Volume per atom and density for a set of crystals of space group R-3m

This table holds calculated volume per atom and density for 14 crystals of space group R-3m. The method is rev-vdW-DF2, the program Quantum ESPRESSO 7.5. Unlike the other columns, the mean atomic mass comes from the formula alone.

```
crystal	volume per atom (Å³)	mean atomic mass (u)	density (g/cm³)
TaW4	16.24	183.3	18.7
TaSe2	22.30	113.0	8.4
Bi2Te2Se	32.78	150.4	7.6
Bi2TeI	37.85	168.1	7.4
GeBi2S4	23.32	88.4	6.3
BTe	20.88	69.2	5.5
Al2GeTe4	27.58	91.0	5.5
CrBC	7.70	24.9	5.4
Sc2Te2Se	27.01	84.8	5.2
CrAlC	10.40	30.3	4.8
CrPC	10.91	31.7	4.8
SnP	26.94	74.8	4.6
GeP	21.70	51.8	4.0
SiC	11.44	20.0	2.9
```

In most cases, the crystals with the higher mean atomic mass also have the larger volume per atom. Exceptions exist. For TaW4, the mean atomic mass is 183.3 u and the volume per atom 16.24 Å³, for Sc2Te2Se they are 84.8 u and 27.01 Å³, so the mean atomic mass of TaW4 is higher while its volume per atom is smaller.